Calculated values of the band gap, ionisation energy and electron affinity are reported here for 13 films with (10-10) faces. All calculations used PBE0@PBE as implemented in GPAW. The crystal structures had been relaxed beforehand with PBE.

```
crystal             crystal structure                     film  band gap (eV)  ionisation energy (eV)  electron affinity (eV)
SiGe(10-10)                  wurtzite          3.4 Å, H-capped          2.966                     5.6                     2.7
Al2GaB3P3N3(10-10)               P31m                    9.6 Å          3.047                     5.9                     2.9
GaP(10-10)                   wurtzite                   16.8 Å          2.791                     6.0                     3.2
CdTe(10-10)                         –  12 Å, Te at the surface          2.510                     6.1                     3.6
ZnTe(10-10)                  wurtzite                    7.5 Å          3.256                     6.2                     2.9
Cd3Te2Se(10-10)                     –  12 Å, Se at the surface          2.399                     6.4                     4.0
AlP(10-10)                   wurtzite                   16.8 Å          3.229                     6.5                     3.3
ZnSe(10-10)                         –  10 Å, Se at the surface          3.348                     6.8                     3.4
AlN(10-10)                   wurtzite                    5.4 Å          4.451                     7.0                     2.5
CdS(10-10)                   wurtzite                   18.1 Å          2.878                     7.0                     4.1
Al5GaN6(10-10)                   P31m                   14.1 Å          4.870                     7.2                     2.3
AlGa5N6(10-10)                   P31m                   14.4 Å          3.899                     7.2                     3.3
Ca2PbF6(10-10)                  P-3m1                    7.0 Å          6.824                     8.5                     1.7
```

The largest band gap in the table belongs to Ca2PbF6(10-10) (6.824 eV). The smallest belongs to Cd3Te2Se(10-10) (2.399 eV). A larger band gap is, for the most part, accompanied by a higher ionisation energy.

SiGe(10-10) and Cd3Te2Se(10-10) run against this tendency. The band gap of SiGe(10-10) is larger (2.966 eV against 2.399 eV), yet its ionisation energy is lower (5.6 eV against 6.4 eV). ZnTe(10-10) and CdS(10-10) also do not follow the trend. The band gap is larger for ZnTe(10-10) (3.256 eV) than for CdS(10-10) (2.878 eV), while the ionisation energy of ZnTe(10-10) (6.2 eV) is lower than that of CdS(10-10) (7.0 eV).